Below are calculated maximum shift of a host atom and defect formation energy for 13 hydrogen interstitials. The values come from PET-MAD-S 1.6 calculations run in UPET.

```json
[
  {"crystal": "HgSe", "crystal structure": "I-4m2", "defect": "H interstitial, −0.75% biaxial strain in the (001) plane, cell of 33 atoms", "max. shift of a host atom (Å)": 0.70, "defect formation energy (eV)": 0.581},
  {"crystal": "Ge", "crystal structure": "P6_3/mmc", "defect": "H interstitial, −2% biaxial strain in the (0001) plane, cell of 37 atoms", "max. shift of a host atom (Å)": 0.42, "defect formation energy (eV)": 1.222},
  {"crystal": "AlGa2InO6", "crystal structure": "Cm", "defect": "H interstitial, cell of 31 atoms", "max. shift of a host atom (Å)": 0.33, "defect formation energy (eV)": 0.281},
  {"crystal": "WGe2", "crystal structure": "I4/mmm", "defect": "H interstitial, cell of 49 atoms", "max. shift of a host atom (Å)": 0.19, "defect formation energy (eV)": 1.161},
  {"crystal": "ThAu", "crystal structure": "Cmcm", "defect": "H interstitial, +1.5% biaxial strain in the (001) plane, cell of 25 atoms", "max. shift of a host atom (Å)": 0.14, "defect formation energy (eV)": -0.871},
  {"crystal": "Hf4InN3", "crystal structure": "P6_3/mmc", "defect": "H interstitial, cell of 49 atoms", "max. shift of a host atom (Å)": 0.13, "defect formation energy (eV)": -0.075},
  {"crystal": "ZnAgPt2", "crystal structure": "Pmmm", "defect": "H interstitial, +1% biaxial strain in the (100) plane, cell of 33 atoms", "max. shift of a host atom (Å)": 0.11, "defect formation energy (eV)": 0.097},
  {"crystal": "CoNiSi4", "crystal structure": "Pmmn", "defect": "H interstitial, cell of 25 atoms", "max. shift of a host atom (Å)": 0.11, "defect formation energy (eV)": 1.296},
  {"crystal": "Al", "crystal structure": "hcp", "defect": "H interstitial, cell of 49 atoms", "max. shift of a host atom (Å)": 0.08, "defect formation energy (eV)": 1.079},
  {"crystal": "Nb2W", "crystal structure": "P-3m1", "defect": "H interstitial, +1% biaxial strain in the (0001) plane, cell of 28 atoms", "max. shift of a host atom (Å)": 0.08, "defect formation energy (eV)": -0.191},
  {"crystal": "Pt", "crystal structure": "fcc", "defect": "H interstitial, cell of 28 atoms", "max. shift of a host atom (Å)": 0.03, "defect formation energy (eV)": 0.541},
  {"crystal": "W2C", "crystal structure": "P-31m", "defect": "H interstitial, cell of 28 atoms", "max. shift of a host atom (Å)": 0.03, "defect formation energy (eV)": 0.511},
  {"crystal": "Cu3Au", "crystal structure": "Cu3Au type", "defect": "H interstitial, cell of 33 atoms", "max. shift of a host atom (Å)": 0.02, "defect formation energy (eV)": 0.239}
]
```

The H interstitial in CoNiSi4 marks the upper end of the defect formation energy range with 1.296 eV, and the H interstitial in ThAu the lower end with -0.871 eV. In this set, knowing the maximum shift of a host atom gives no useful indication of the defect formation energy. Defect energies are for neutral defects, with atoms exchanged against the pure elements.